## Table of density, Poisson's ratio, shear modulus and maximum zone-centre phonon frequency without LO shift for crystals of space group C2/m that contain sulfur

Listed here are 7 crystals of space group C2/m that contain sulfur with their density, Poisson's ratio, shear modulus and maximum zone-centre phonon frequency without LO shift. The values were calculated with PET-MAD-S 1.6+D3(BJ), using UPET.

| crystal | density (g/cm³) | Poisson's ratio | shear modulus (GPa) | max. phonon at Γ, no LO shift (cm⁻¹) |
|---|---|---|---|---|
| Sn2Se3S | 5.52 | 0.270 | 19.7 | 303 |
| Sn3Se2S4 | 4.93 | 0.272 | 20.1 | 331 |
| GeSnSe2S2 | 4.93 | 0.275 | 20.3 | 342 |
| Nb2Sn3S10 | 4.32 | 0.216 | 24.2 | 362 |
| TiSn4S10 | 4.19 | 0.255 | 22.4 | 362 |
| Li2ScBiS4 | 4.28 | 0.231 | 33.4 | 325 |
| GeSeS | 4.79 | 0.287 | 20.4 | 358 |

There is a general tendency for the shear modulus to be lower in crystals with a higher density. Compared with TiSn4S10, Nb2Sn3S10 has the higher density (4.32 g/cm³ against 4.19 g/cm³) and yet the higher shear modulus (24.2 GPa against 22.4 GPa). Averaged over the 4 crystals that contain selenium, the density is 5.04 g/cm³. The remaining crystals average 4.26 g/cm³. With a density of 4.32 g/cm³, Nb2Sn3S10 nearly matches Li2ScBiS4 (4.28 g/cm³). Its shear modulus of 24.2 GPa, however, is clearly different from the 33.4 GPa of Li2ScBiS4.